Calculated values of defect formation energy and maximum gap near the Fermi level: point defects in crystals that contain nitrogen

Calculated defect formation energy and maximum gap near the Fermi level are given below for 18 point defects in crystals that contain nitrogen. All values were obtained with PBEsol using VASP 6.6.1.

<table>
<tr><th>crystal</th><th>crystal structure</th><th>defect</th><th>defect formation energy (eV)</th><th>max. gap near the Fermi level (eV)</th></tr>
<tr><td>Si3N4</td><td>P31c</td><td>H interstitial, cell of 29 atoms</td><td>3.64</td><td>4.3</td></tr>
<tr><td>Si2GeN4</td><td>P2_1/m</td><td>Si-on-Ge antisite, cell of 42 atoms</td><td>-2.45</td><td>3.7</td></tr>
<tr><td>HfSi4GeN8</td><td>I-4</td><td>Ge-on-Si antisite, cell of 28 atoms</td><td>2.35</td><td>2.4</td></tr>
<tr><td>BN</td><td>zinc blende</td><td>F interstitial, cell of 55 atoms</td><td>9.79</td><td>2.3</td></tr>
<tr><td>Mg2AlIN2</td><td>I-4m2</td><td>Mg-on-Al antisite, cell of 30 atoms</td><td>0.91</td><td>2.1</td></tr>
<tr><td>Mg3ZnSi4N8</td><td>P1</td><td>N vacancy (site 4 of 8), cell of 31 atoms</td><td>5.54</td><td>1.9</td></tr>
<tr><td>GaAlN2</td><td>Cm</td><td>Al interstitial, cell of 37 atoms</td><td>7.29</td><td>1.8</td></tr>
<tr><td>AlGaB4N6</td><td>Pm</td><td>B vacancy (site 3 of 4), cell of 23 atoms</td><td>7.34</td><td>1.8</td></tr>
<tr><td>ScAl2InN4</td><td>P3m1</td><td>Li interstitial, cell of 33 atoms</td><td>1.18</td><td>1.7</td></tr>
<tr><td>NaScZn4N4</td><td>P2/m</td><td>N vacancy (next to 1 Na, 2 Sc and 4 Zn), cell of 29 atoms</td><td>2.13</td><td>1.5</td></tr>
<tr><td>ScInN2</td><td>P2/m</td><td>Sc-on-In antisite (site 1 of 2), cell of 24 atoms</td><td>-4.50</td><td>1.5</td></tr>
<tr><td>GaAl3N4</td><td>P3m1</td><td>Ga interstitial, cell of 33 atoms</td><td>9.10</td><td>1.2</td></tr>
<tr><td>Al3Ga3In2N8</td><td>Pm</td><td>Al-on-Ga antisite (site 1 of 3), cell of 32 atoms</td><td>-1.69</td><td>1.2</td></tr>
<tr><td>ScAlN2</td><td>R-3m</td><td>Al-on-Sc antisite, cell of 28 atoms</td><td>1.49</td><td>1.0</td></tr>
<tr><td>YSc2InN4</td><td>I-4m2</td><td>N vacancy (next to 2 In, 3 Sc and 1 Y), −0.75% biaxial strain in the (001) plane, cell of 39 atoms</td><td>2.16</td><td>0.3</td></tr>
<tr><td>Sc4AlN5</td><td>C2/m</td><td>N vacancy (next to 1 Al and 5 Sc), cell of 29 atoms</td><td>3.40</td><td>0.3</td></tr>
<tr><td>AlGaPN</td><td>Pmn2_1</td><td>Al interstitial, cell of 33 atoms</td><td>2.35</td><td>0.3</td></tr>
<tr><td>Ge3Sn3N8</td><td>R-3m</td><td>N interstitial, cell of 29 atoms</td><td>3.32</td><td>0.2</td></tr>
</table>

Within this set, the maximum gap near the Fermi level and the defect formation energy vary largely independently of each other. The 4 crystals that contain silicon have a mean maximum gap near the Fermi level of 3.1 eV. For the remainder the mean is 1.2 eV. These are neutral defects, with energies calculated for atoms exchanged with the pure elements.